# Data set of mean nearest-neighbour distance and refractive index for crystals of space group P-62m

The mean nearest-neighbour distance and refractive index given here for 6 crystals of space group P-62m were obtained by calculation, using PBEsol as implemented in VASP.

<table>
<tr><th>crystal</th><th>mean nearest-neighbour distance (Å)</th><th>long-wavelength refractive index</th></tr>
<tr><td>LiO</td><td>1.76</td><td>1.71</td></tr>
<tr><td>NaO</td><td>1.94</td><td>1.58</td></tr>
<tr><td>KO</td><td>2.07</td><td>1.62</td></tr>
<tr><td>RbO</td><td>2.14</td><td>1.69</td></tr>
<tr><td>CsO</td><td>2.19</td><td>1.85</td></tr>
<tr><td>Mg6SeS5</td><td>2.58</td><td>2.39</td></tr>
</table>

Of all crystals in the table, Mg6SeS5 has the highest refractive index (2.39) and NaO the lowest (1.58). The refractive index and the mean nearest-neighbour distance tend to go together in this table: a higher refractive index usually comes with a larger mean nearest-neighbour distance. LiO and KO go against this tendency. The refractive index of LiO (1.71) is higher than that of KO (1.62), yet its mean nearest-neighbour distance (1.76 Å) is smaller than the mean nearest-neighbour distance of KO (2.07 Å). Although LiO and RbO are almost equal in refractive index (1.71 against 1.69), the mean nearest-neighbour distance of LiO is 1.76 Å and that of RbO is 2.14 Å.